Volume per atom, bulk modulus and Debye temperature across crystals of four elements

The values below are calculated with PET-MAD-S 1.6 in UPET and cover the volume per atom, bulk modulus and Debye temperature of 7 crystals of four elements.

```
crystal              volume per atom (Å³)  bulk modulus (GPa)  elastic Debye temperature (K)
Cs2AgAsCl6 (P4/mmm)                28.680                  27                          205.6
BeAg2GeS4 (I-4)                    19.812                  64                          275.5
AlBSbAs (Pmm2)                     20.629                  76                          386.9
AlGaAsN (Pc)                       17.407                  87                          403.6
NbVRuC (P-6m2)                     12.574                 233                          420.7
ZrHf2TiN4 (I-4m2)                  11.326                 226                          536.7
Zr3Hf3CN5 (Cm)                     11.940                 239                          571.1
```

Of all crystals listed, Cs2AgAsCl6 shows the largest volume per atom, at 28.680 Å³, while ZrHf2TiN4 shows the smallest, at 11.326 Å³. The volume per atom mostly decreases as the Debye temperature increases: a higher Debye temperature usually comes with a smaller volume per atom. The tendency does not hold for AlBSbAs and BeAg2GeS4. With a Debye temperature of 386.9 K, AlBSbAs exceeds BeAg2GeS4 (275.5 K) in this respect, but its volume per atom of 20.629 Å³ is larger than that of BeAg2GeS4, which is 19.812 Å³. The mean volume per atom is 22.239 Å³ among the 3 crystals that contain arsenic and 13.913 Å³ among the others. These calculations do not establish that every crystal listed can be synthesised. Some are known only as theoretical structures.